# Iron-doped crystals: calculated distance to the site's neighbours and change in volume per atom

For 20 iron-doped crystals, the distance to the site's neighbours and change in volume per atom listed in the table are results of calculations carried out with VASP at the PBEsol level.

| crystal | crystal structure | defect | mean distance to neighbours (Å) | change in volume (%) |
|---|---|---|---|---|
| SiGeO4 | C222_1 | Fe-doped, cell of 24 atoms | 1.7681 | 1.58 |
| Cs2WCl6 | Fm-3m | Fe-doped, cell of 36 atoms | 2.2640 | 0.89 |
| Co5Pd | R32 | Fe-doped, cell of 24 atoms | 2.5164 | 0.42 |
| Mg2Zn3O5 | Cm | Fe-doped, cell of 30 atoms | 1.9631 | 0.35 |
| ZnCdO2 | P3m1 | Fe-doped, −0.75% biaxial strain in the (0001) plane, cell of 36 atoms | 1.9174 | 0.31 |
| Li2CuO2 | Immm | Fe-doped, cell of 25 atoms | 1.8566 | 0.18 |
| Ta2VO6 | P4_2/mnm | Fe-doped, cell of 36 atoms | 2.1000 | 0.16 |
| MnB2 | P6/mmm | Fe-doped, cell of 24 atoms | 2.2458 | -0.12 |
| Co2NiS4 | spinel | Fe-doped, cell of 28 atoms | 2.0835 | -0.33 |
| Ba2TiSnO6 | Fm-3m | Fe-doped, cell of 40 atoms | 1.9601 | -0.37 |
| Cs2MnCl4 | I4/mmm | Fe-doped, cell of 28 atoms | 2.4699 | -0.66 |
| GeO2 | P4_2/mnm | Fe-doped, cell of 24 atoms | 1.8749 | -0.82 |
| TaCo6W | P4/mmm | Fe-doped, cell of 32 atoms | 2.4743 | -0.88 |
| TaWMo2 | Heusler | Fe-doped, cell of 32 atoms | 2.7135 | -0.88 |
| GaInP2 | I-42d | Fe-doped, cell of 32 atoms | 2.2482 | -0.91 |
| ZrTi2Pb3O9 | Pm | Fe-doped, cell of 30 atoms | 1.9533 | -0.92 |
| VCr2O6 | P4_2/mnm | Fe-doped, cell of 36 atoms | 1.8972 | -1.04 |
| IrSi | P2_13 | Fe-doped, cell of 32 atoms | 2.6620 | -1.15 |
| BaSrTi2O6 | P4mm | Fe-doped, cell of 40 atoms | 1.9159 | -1.30 |
| TiH2 | fluorite | Fe-doped, cell of 24 atoms | 1.7641 | -3.62 |

No consistent connection between the change in volume per atom and the distance to the site's neighbours emerges from these data. Of the crystals in the table, Fe-doped SiGeO4 has the largest change in volume per atom, at 1.58 %, while Fe-doped TiH2 has the smallest, at -3.62 %.